Below, the minimum direct gaps of 14 crystals that contain oxygen are shown. These values were obtained from LDA calculations in SIESTA. Relaxation of the structures was done beforehand, with HSE06. The mean atomic mass was not calculated here. It is given by the chemical formula alone.

```
crystal     structure  minimum direct gap (eV)  mean atomic mass (u)
Li3AlGa2O6         Cm                     1.11                    24
Ca8Bi3AsO2       Amm2                     1.24                    75
TaNO           P2_1/c                     2.06                    70
CuScO2           R-3m                     2.31                    35
Ge2Bi2O7        Fd-3m                     2.87                    61
SrO2             Cmcm                     2.92                    40
Sc2ZnO4           R3m                     3.05                    31
MgSc2O4           R3m                     3.21                    25
K2Ge2Pb2O7        P-3                     3.24                    58
ScHfTaO6       P4_2nm                     3.34                    56
SrCa4O5          C2/m                     3.65                    33
ZrO2           Pca2_1                     3.88                    41
BaMoO4         I4_1/a                     4.08                    50
HfO2           Pca2_1                     4.39                    70
```

The mean atomic mass and the minimum direct gap are not related in any clear way here.